## Calculated electron affinity, band gap and ionisation energy for films that contain oxygen

Listed are 10 films that contain oxygen with their electron affinity, band gap and ionisation energy, all calculated with SCAN as implemented in VASP. The geometries were relaxed with LDA prior to these calculations.

\begin{tabular}{lrrrrr}
\hline
crystal & crystal structure & film & electron affinity (eV) & band gap (eV) & ionisation energy (eV) \\
\hline
Ag2O(111) & – & 8 Å, O at the surface & 4.357 & 0.81 & 5.163 \\
MgCd3O4(110) & – & 14 Å, Mg at the surface & 4.664 & 0.70 & 5.361 \\
ZrO2(100) & P4\_2/nmc & 10.7 Å & 1.961 & 3.92 & 5.878 \\
CdO(110) & – & 14 Å, Cd at the surface & 5.459 & 0.46 & 5.915 \\
YClO(101) & P4/nmm & 6.6 Å & 1.705 & 5.04 & 6.747 \\
ScInO3(11-20) & R3c & 10.7 Å & 3.913 & 2.86 & 6.777 \\
AlGaO3(100) & C2/m & 11.5 Å & 3.151 & 3.93 & 7.080 \\
TaNO(001) & P2\_1/c & 10.1 Å & 5.081 & 2.09 & 7.168 \\
SnSiO4(010) & Cmmm & 12.8 Å & 5.451 & 2.12 & 7.573 \\
TiSiO4(010) & Cmmm & 15.6 Å & 6.586 & 1.26 & 7.843 \\
\hline
\end{tabular}

The band gap ranges from 0.46 eV for CdO(110) to 5.04 eV for YClO(101). As a rule, though not strictly, the electron affinity falls as the band gap rises in this table. SnSiO4(010) and Ag2O(111) go against this tendency: SnSiO4(010) has the larger band gap (2.12 eV against 0.81 eV), yet its electron affinity is larger (5.451 eV against 4.357 eV). Another counterexample comes from TiSiO4(010), whose band gap (1.26 eV) is larger than that of MgCd3O4(110) (0.70 eV). Its electron affinity, however, is larger, at 6.586 eV versus 4.664 eV for MgCd3O4(110).